Here are 15 crystals of space group Cc with their minimum direct gaps. The values come from HSE06@PBE calculations run in GPAW 26.7.0. Before these calculations, the structures had been relaxed with PBEsol. The mean atomic mass column isn't a calculated result. It follows directly from the formula.

| crystal | mean atomic mass (u) | minimum direct gap (eV) |
|---|---|---|
| ZnP2O6 | 24.81 | 6.88 |
| Ga2Se3 | 75.27 | 1.95 |
| Al2S3 | 30.03 | 4.05 |
| AlGaSbN3 | 43.41 | 2.75 |
| HfSi2N4 | 41.53 | 3.35 |
| Al2GaAs3 | 58.08 | 2.26 |
| Al2GaSb3 | 81.49 | 1.53 |
| GaAgTeSe | 96.04 | 1.12 |
| Al2GaP3 | 36.10 | 2.67 |
| AlIn2As3 | 80.23 | 1.05 |
| Ga3SbAs2 | 80.13 | 0.89 |
| SiGe5P8 | 45.64 | 0.42 |
| AlGa2P3 | 43.23 | 2.71 |
| BiSbSe3 | 113.53 | 1.16 |
| GaInS3 | 56.14 | 2.31 |

ZnP2O6 has the largest minimum direct gap in the table at 6.88 eV, and SiGe5P8 the smallest at 0.42 eV. There is a rough inverse trend. A higher mean atomic mass usually comes with a smaller minimum direct gap.

Al2GaSb3 and SiGe5P8 go against this. Al2GaSb3 has the higher mean atomic mass of the two (81.49 u against 45.64 u), yet its minimum direct gap is larger: 1.53 eV against 0.42 eV. The same thing happens with BiSbSe3 and Ga3SbAs2. With 113.53 u, BiSbSe3 has the higher mean atomic mass (against 80.13 u for Ga3SbAs2), but its minimum direct gap is larger: 1.16 eV against 0.89 eV. Going down the group in Al2GaP3 2.67 eV, Al2GaAs3 2.26 eV, Al2GaSb3 1.53 eV, the minimum direct gap falls at each step.